# Computed maximum gap near the Fermi level and maximum atomic spin moment for a set of point defects in crystals that contain oxygen

The following table holds the maximum gap near the Fermi level and maximum atomic spin moment of 7 point defects in crystals that contain oxygen. The values come from calculations in CP2K 2026.2 with LDA. The structures used here come from a prior relaxation with r2SCAN.

```
crystal    crystal structure                                      defect  max. gap near the Fermi level (eV)  max. spin moment of an atom (μB)
ScAlO3                   R32                  Ge-doped, cell of 40 atoms                                2.59                               0.5
AlAgO2                  R-3m                   P-doped, cell of 52 atoms                                0.56                               0.7
NiCO3                   R-3c                  Zn-doped, cell of 40 atoms                                1.28                               1.5
CO2                 P4_12_12                                      25% Sb                                2.95                               0.4
MnH4Cl2O2               C2/m                 H vacancy, cell of 35 atoms                                0.72                               4.8
NaSbO2                  C2/c                Sb vacancy, cell of 31 atoms                                2.05                               0.1
Al2O3                    R-3  Al vacancy (site 1 of 3), cell of 39 atoms                                5.62                               0.4
```

Crystals with a larger maximum atomic spin moment tend to have a smaller maximum gap near the Fermi level. The tendency does not hold for CO2 with 25% Sb compared with the Sb vacancy in NaSbO2. Although the maximum atomic spin moment of CO2 with 25% Sb is larger, at 0.4 μB against 0.1 μB, its maximum gap near the Fermi level of 2.95 eV is larger than the 2.05 eV of the Sb vacancy in NaSbO2. The H vacancy in MnH4Cl2O2 shows the largest maximum atomic spin moment in the table, 4.8 μB. The smallest maximum atomic spin moment, 0.1 μB, belongs to the Sb vacancy in NaSbO2.